## Computed shear modulus, Poisson's ratio and minimum optical phonon frequency for a set of crystals that contain copper

The shear modulus, Poisson's ratio and minimum optical phonon frequency shown for these 10 crystals that contain copper are calculated values, obtained with MACE-MPA-0 in MACE.

```
crystal       structure  shear modulus (GPa)  Poisson's ratio  min. optical phonon at Γ (cm⁻¹)
Co3Cu              Cmmm                91.00            0.300                               90
Hf4Cu3SnO12        Im-3                87.45            0.304                              -78
CoNi2Cu3           Pmmm                75.18            0.307                               94
CuRu               C2/m                72.94            0.333                              105
Al2CuRh            P2/m                56.95            0.326                               98
CuMo             P4/mmm                56.79            0.387                              142
Fe3Cu5             P4mm                44.43            0.348                              109
Ba2LaInCu2O7       Pmm2                44.39            0.286                               56
TiCoCu2            P4mm                39.28            0.385                              141
Al4CuAu            Cccm                30.74            0.372                               55
```

In most rows, minimum optical phonon frequency and Poisson's ratio move together: a higher minimum optical phonon frequency usually comes with a higher Poisson's ratio. One pair that goes against it is CoNi2Cu3 and Al4CuAu. Although CoNi2Cu3 has the higher minimum optical phonon frequency, 94 cm⁻¹ compared with 55 cm⁻¹, its Poisson's ratio of 0.307 is lower than the 0.372 of Al4CuAu. Comparing Ba2LaInCu2O7 with Hf4Cu3SnO12 gives one more exception. The higher minimum optical phonon frequency belongs to Ba2LaInCu2O7, at 56 cm⁻¹ against -78 cm⁻¹, but its Poisson's ratio of 0.286 is still lower than the 0.304 of Hf4Cu3SnO12. At the top stands CuMo, whose Poisson's ratio of 0.387 is the highest in the table. At the other end lies Ba2LaInCu2O7, at 0.286.

Where the table lists a frequency below zero, the frequency is in fact imaginary. The structure in this form is therefore not stable.